Here are 9 crystals that contain boron, and for each one we've got the minimum direct gap, volume per atom and effective hole mass, computed with LDA using CP2K 2026.2.

```
crystal	structure	minimum direct gap (eV)	volume per atom (Å³)	hole mass (mₑ)
AlBN2	Pca2_1	4.5	7.7	0.67
AlGaB2N4	P3m1	4.0	8.2	0.84
AlGaB2N4	Pmm2	2.8	9.4	0.92
B6P	R-3m	2.5	8.5	0.76
Al5BPN5	P3m1	1.8	10.5	0.40
GaIn2BN4	Pm	0.8	11.5	0.30
GaIn4BP6	Cm	0.4	21.4	0.13
Al2In2BAs5	Cm	0.4	22.1	0.12
AlB5P3N3	Amm2	0.4	12.3	0.15
```

Crystals with a larger volume per atom mostly have a smaller minimum direct gap. One exception is AlGaB2N4 (Pmm2) against B6P: AlGaB2N4 (Pmm2) has the larger volume per atom (9.4 Å³ versus 8.5 Å³), but its minimum direct gap is larger, 2.8 eV versus 2.5 eV. Of the crystals listed, 3 contain indium. Their minimum direct gap averages 0.5 eV, against 2.7 eV for the remaining ones.